We report the surface energy and mean nearest-neighbour distance of 12 films that contain indium. Every value results from a calculation with PET-OMAD-S in UPET.

```
crystal	crystal structure	film	surface energy (J/m²)	mean nearest-neighbour distance (Å)
AlIn5As6(010)	Cm	19.1 Å	0.522	2.561
Ga2InBiSb2(11-20)	P3m1	4.5 Å	0.375	2.664
YScInN3(110)	I4mm	4.7 Å	0.944	2.205
InCd(110)	P4/nmm	6.7 Å	0.473	3.121
In3AsN2(100)	Imm2	7.5 Å	0.802	2.194
YAlInN3(11-20)	P3m1	9.7 Å	1.651	2.058
AlIn2P3(10-10)	P-3m1	6.6 Å	0.598	2.526
BaAl2In2(010)	Imm2	9.5 Å	0.628	2.901
Ga3InSbAs3(010)	Cm	6.2 Å	0.546	2.494
InSb(110)	zinc blende	6.9 Å	0.435	2.819
InBi(001)	P4/nmm	14.7 Å	0.244	3.072
InIrBi(110)	half-Heusler	6.8 Å	0.828	2.728
```

A larger mean nearest-neighbour distance mostly goes with a lower surface energy in this set. One exception is InIrBi(110): its mean nearest-neighbour distance is larger than that of Ga3InSbAs3(010) (2.728 Å against 2.494 Å), yet its surface energy is higher (0.828 J/m² against 0.546 J/m²). BaAl2In2(010) and AlIn5As6(010) form another exception. BaAl2In2(010) has the larger mean nearest-neighbour distance (2.901 Å versus 2.561 Å), yet its surface energy is higher (0.628 J/m² versus 0.522 J/m²). With 1.651 J/m², YAlInN3(11-20) reaches the highest surface energy of the set. InBi(001) marks the other end with 0.244 J/m². For the 3 entries that contain nitrogen, the average surface energy comes to 1.132 J/m², while the remaining entries average 0.517 J/m².